**Calculated density of states near the Fermi level and defect formation energy of point defects in crystals that contain hydrogen**

The following entries cover 7 point defects in crystals that contain hydrogen. Their density of states near the Fermi level and defect formation energy are calculated values, obtained with PBE in GPAW.

<table>
<tr><th>crystal</th><th>crystal structure</th><th>defect</th><th>DOS within 0.4 eV of the Fermi level (states/eV per atom)</th><th>defect formation energy (eV)</th></tr>
<tr><td>NbH2</td><td>fluorite</td><td>H vacancy, cell of 23 atoms</td><td>0.4</td><td>−0.01</td></tr>
<tr><td>ZrHfH4</td><td>C2/m</td><td>N interstitial, cell of 25 atoms</td><td>0.3</td><td>0.24</td></tr>
<tr><td>LuH2</td><td>fluorite</td><td>H vacancy, cell of 23 atoms</td><td>0.2</td><td>0.29</td></tr>
<tr><td>Ti4H5</td><td>P-42m</td><td>H vacancy (site 2 of 3), cell of 35 atoms</td><td>0.6</td><td>0.86</td></tr>
<tr><td>ScNbH2</td><td>Pmmm</td><td>Nb-on-Sc antisite, cell of 32 atoms</td><td>0.5</td><td>1.03</td></tr>
<tr><td>ZrTiH2</td><td>Pmmm</td><td>Ti interstitial, cell of 33 atoms</td><td>0.6</td><td>2.53</td></tr>
<tr><td>Zr4H7O</td><td>P-43m</td><td>Zr interstitial, cell of 25 atoms</td><td>0.2</td><td>6.33</td></tr>
</table>

No consistent connection between the density of states near the Fermi level and the defect formation energy can be seen among these crystals.

Defect energies are given for neutral defects, with atoms exchanged with the pure elements.